Computed shear modulus, volume per atom, maximum zone-centre phonon frequency without LO shift and elastic constant C33 across crystals that contain sulfur

What follows is a table of shear modulus, volume per atom, maximum zone-centre phonon frequency without LO shift and elastic constant C33 for 10 crystals that contain sulfur, computed with PET-OMat-S in UPET.

| crystal | shear modulus (GPa) | volume per atom (Å³) | max. phonon at Γ, no LO shift (cm⁻¹) | C33 (GPa) |
|---|---|---|---|---|
| TiSn3S8 (R-3m) | 25.4 | 23.4 | 317 | 79 |
| Ti6SeS5 (P-6m2) | 96.9 | 15.2 | 374 | 287 |
| Cd5TeSe2S2 (R3m) | 15.3 | 29.6 | 268 | 77 |
| Zn5Te4S (I4/mmm) | 9.4 | 24.1 | 284 | 25 |
| TiWSN (P-6m2) | 47.6 | 12.6 | 541 | 299 |
| Hg2TeS (P-4m2) | 13.2 | 31.8 | 194 | 50 |
| Y4CdAs4S (R3m) | 6.2 | 32.7 | 307 | 67 |
| CdHgS2 (P-4m2) | 17.2 | 26.6 | 263 | 63 |
| Mg5Te4S (R3m) | 12.1 | 32.1 | 354 | 65 |
| Sr3SeS2 (P-3m1) | 30.0 | 29.0 | 247 | 77 |

Mostly, the crystals with a higher shear modulus show a smaller volume per atom. Compare Cd5TeSe2S2 with Zn5Te4S: Cd5TeSe2S2 has the higher shear modulus, 15.3 GPa against 9.4 GPa, while its volume per atom of 29.6 Å³ is larger than the 24.1 Å³ of Zn5Te4S.

For TiWSN the volume per atom is 12.6 Å³, the smallest in the set, whereas Y4CdAs4S reaches 32.7 Å³, the largest. Splitting the table, the 3 crystals that contain titanium average 17.1 Å³ in volume per atom, and the others 29.4 Å³.